# Point defects in crystals that contain germanium compared by maximum gap near the Fermi level and defect formation energy

Calculations with r2SCAN+D3(BJ) in the unnamed code provided the maximum gap near the Fermi level and defect formation energy of 8 point defects in crystals that contain germanium, which are summarized in the table below.

```
crystal     crystal structure                                     defect  max. gap near the Fermi level (eV)  defect formation energy (eV)
SiGe3Sn2N8                R3m           H interstitial, cell of 29 atoms                                1.97                          1.72
Si2GeN4                  Imma               Ge vacancy, cell of 55 atoms                                1.43                          7.05
Ge3As2P                  C2/m           O interstitial, cell of 37 atoms                                0.84                         -2.00
Ti3GeO8                  C2/m  O vacancy (site 1 of 3), cell of 47 atoms                                1.27                          4.58
Zn2SiGeAs4                I-4        Si-on-Ge antisite, cell of 40 atoms                                1.12                         -0.21
GeO2                 P4_2/mnm           O interstitial, cell of 49 atoms                                2.67                          6.93
Th2SiGeO8               I-4m2               Si vacancy, cell of 47 atoms                                3.80                         16.40
In2Ge2O7                Fd-3m          Cu interstitial, cell of 45 atoms                                0.57                          4.57
```

The largest maximum gap near the Fermi level in the table belongs to the Si vacancy in Th2SiGeO8, at 3.80 eV, and the smallest to the Cu interstitial in In2Ge2O7, at 0.57 eV. The maximum gap near the Fermi level and the defect formation energy tend to rise together: a larger maximum gap near the Fermi level usually comes with a higher defect formation energy. Not every pair follows the rule. For the H interstitial in SiGe3Sn2N8 the maximum gap near the Fermi level is 1.97 eV and for the O vacancy in Ti3GeO8 it is 1.27 eV, yet the defect formation energy of the H interstitial in SiGe3Sn2N8 (1.72 eV) is lower than that of the O vacancy in Ti3GeO8 (4.58 eV). The defects are treated as neutral. Atoms added or removed are exchanged with the pure elements, and the energies are given on that basis.